Crystals that contain manganese: volume per atom, net spin moment per atom and formation energy

Below are 10 crystals that contain manganese. The columns give their volume per atom, net spin moment per atom and formation energy. These values come from PW91 calculations in GPAW 26.7.0. The mean atomic mass is a property of the formula. The calculations do not produce it.

| crystal | volume per atom (Å³) | net moment per atom (μB) | mean atomic mass (u) | formation energy (eV/atom) |
|---|---|---|---|---|
| Mg2MnIn (Heusler) | 19.92 | 0.95 | 54.6 | 0.1588 |
| Mn2SeS (P3m1) | 24.05 | 2.47 | 55.2 | -0.4007 |
| MnFeNi2 (P-6m2) | 11.02 | 0.72 | 57.0 | 0.0468 |
| MnNi3 (Cu3Au type) | 11.32 | 1.18 | 57.8 | -0.1089 |
| MnNi2Ge (Heusler) | 12.25 | 0.97 | 61.2 | -0.1989 |
| MnGa (P4/mmm) | 13.49 | 1.23 | 62.3 | -0.1112 |
| MnInNi2 (Heusler) | 13.85 | 1.06 | 71.8 | -0.0886 |
| MnInCu2 (Heusler) | 14.92 | 0.93 | 74.2 | 0.0748 |
| NbMnRu2 (Heusler) | 14.84 | 1.02 | 87.5 | -0.1578 |
| MnRh2Sn (Heusler) | 15.65 | 1.18 | 94.9 | -0.3887 |

Crystals with a higher formation energy mostly have a smaller net spin moment per atom. This is a tendency, not a strict rule. An exception: MnNi3 has a formation energy of -0.1089 eV/atom, above the -0.1989 eV/atom of MnNi2Ge. Its net spin moment per atom, 1.18 μB, is larger than the 0.97 μB of MnNi2Ge. Of all crystals here, Mn2SeS has the largest net spin moment per atom. Its value is 2.47 μB. The smallest net spin moment per atom is that of MnFeNi2, at 0.72 μB.